**Films with (010) faces that contain oxygen: ionisation energy, electron affinity and minimum direct gap**

The ionisation energy, electron affinity and minimum direct gap of 9 films with (010) faces that contain oxygen were calculated with SCAN in VASP and are tabulated below. Structural relaxation preceded the calculations and was done with PBE.

| crystal | crystal structure | film | ionisation energy (eV) | electron affinity (eV) | minimum direct gap (eV) |
|---|---|---|---|---|---|
| Si4SeO7(010) | – | 9 Å, Se at the surface | 5.95 | 4.9 | 1.026 |
| TiSiO4(010) | Cmmm | 15.9 Å | 7.89 | 6.6 | 1.254 |
| GeSnO4(010) | Cmmm | 6.6 Å | 8.08 | 6.5 | 1.573 |
| TiSnO4(010) | Cmmm | 10.1 Å | 7.50 | 5.6 | 1.928 |
| NbVO5(010) | Cm | 3.7 Å | 7.22 | 4.7 | 2.585 |
| NaAlO2(010) | Pna2_1 | 7.1 Å | 5.99 | 2.5 | 3.505 |
| Si2N2O(010) | Cmc2_1 | 11.1 Å | 6.88 | 3.4 | 3.606 |
| PbCO3(010) | Pnma | 10.5 Å | 7.14 | 3.3 | 3.791 |
| SiO2(010) | Pna2_1 | 14.2 Å | 8.43 | 4.3 | 4.175 |

Crystals with a larger minimum direct gap generally have a smaller electron affinity. The tendency does not hold for SiO2(010) and NaAlO2(010): the minimum direct gap of SiO2(010) is larger (4.175 eV against 3.505 eV), while its electron affinity is larger (4.3 eV against 2.5 eV).